The following table gives calculated degrees of spin polarisation near the Fermi level for 9 crystals of space group P3m1 that contain nickel. The calculations used PBE as implemented in Quantum ESPRESSO 7.5. A relaxation with PBEsol preceded these calculations and supplied the crystal structures. Mean atomic masses in the table follow from the formulas and are not outputs of the calculations.

```
crystal     mean atomic mass (u)  degree of spin polarisation (%)
FeNi4Pt                    80.95                             74.3
CoNiPd                     74.68                             71.7
CoNiCu                     60.39                             67.7
Co8NiRu                    63.12                             48.9
Co3NiSiPb                  78.46                             46.8
AlCoNi                     48.20                             37.1
MnFe2NiGe2                 61.76                             26.3
MnCoNi2                    57.81                             13.7
Al3CoNiRh                  50.25                              2.7
```

The degree of spin polarisation near the Fermi level ranges from 2.7 % for Al3CoNiRh to 74.3 % for FeNi4Pt. In most pairs of crystals, the one whose degree of spin polarisation near the Fermi level is higher also has the higher mean atomic mass. CoNiCu has a higher degree of spin polarisation near the Fermi level than Co3NiSiPb (67.7 % against 46.8 %), yet its mean atomic mass is lower, at 60.39 u against 78.46 u.